The lattice parameter c and mean nearest-neighbour distance below were calculated for 6 crystals with the rutile structure that contain nitrogen with r2SCAN, using VASP 6.6.1. The mean atomic mass is derived from the formula alone.

| crystal | c (Å) | mean nearest-neighbour distance (Å) | mean atomic mass (u) |
|---|---|---|---|
| Hf2N | 3.240 | 2.2201 | 123.66 |
| Ru2N | 2.803 | 1.9689 | 72.05 |
| Mo2N | 2.922 | 2.0178 | 68.64 |
| Zr2N | 3.304 | 2.2697 | 65.48 |
| Ti2N | 3.028 | 2.0752 | 36.58 |
| Si2N | 2.895 | 1.6197 | 23.39 |

The largest lattice parameter c belongs to Zr2N (3.304 Å), the smallest to Ru2N (2.803 Å). By and large, the crystals with the larger mean nearest-neighbour distance are also those with the larger lattice parameter c. Compare Ru2N with Si2N. With 1.9689 Å, Ru2N has the larger mean nearest-neighbour distance (against 1.6197 Å), yet its lattice parameter c of 2.803 Å is smaller than the 2.895 Å of Si2N. Lattice parameter c shows no steady trend down the group: Ti2N 3.028 Å, Zr2N 3.304 Å, Hf2N 3.240 Å.